The table lists the calculated mean nearest-neighbour distance, work function, surface energy and density of states near the Fermi level of 9 films with (100) faces, obtained at the PBE level with VASP 6.6.1.

```
crystal       crystal structure    film  mean nearest-neighbour distance (Å)  work function (eV)  surface energy (J/m²)  DOS within 0.2 eV of the Fermi level (states/eV per atom)
Al2Cu(100)                 C2/m  20.1 Å                                2.642                4.19                  0.843                                                       0.34
Au3Pd(100)                 C2/m  14.1 Å                                2.860                5.20                  0.908                                                       0.39
AuSn2(100)                 Pbca  10.6 Å                                2.823                4.22                  0.458                                                       0.45
LiNiP(100)               P4/nmm   3.7 Å                                2.246                4.28                  0.844                                                       0.49
PtBi2(100)               I4/mmm   6.8 Å                                2.803                4.34                  0.539                                                       0.60
GaNi2As(100)             Pmn2_1   5.2 Å                                2.334                4.65                  1.241                                                       0.68
GaNi2Bi(100)             Pmn2_1   6.1 Å                                2.469                4.41                  0.926                                                       0.73
Ta2Se(100)               P4/nmm   6.7 Å                                2.645                3.97                  1.773                                                       0.93
TiCoSi(100)                Pnma   6.1 Å                                2.306                4.61                  2.583                                                       0.94
```

Crystals with a higher surface energy mostly had a higher density of states near the Fermi level as well. A counterexample came from Au3Pd(100) and PtBi2(100): with 0.908 J/m² the surface energy of Au3Pd(100) was higher than the 0.539 J/m² of PtBi2(100), but its density of states near the Fermi level of 0.39 states/eV per atom was lower than 0.60 states/eV per atom. The expected order also failed to hold for Al2Cu(100) and AuSn2(100). It was Al2Cu(100) that had the higher surface energy, 0.843 J/m² against 0.458 J/m², but the density of states near the Fermi level of Al2Cu(100) was lower, 0.34 states/eV per atom against 0.45 states/eV per atom for AuSn2(100). At one end of the range was TiCoSi(100), with a density of states near the Fermi level of 0.94 states/eV per atom. At the other was Al2Cu(100), with 0.34 states/eV per atom. Au3Pd(100) and GaNi2Bi(100) had nearly the same surface energy, 0.908 J/m² and 0.926 J/m², but clearly different densities of states near the Fermi level: 0.39 states/eV per atom and 0.73 states/eV per atom.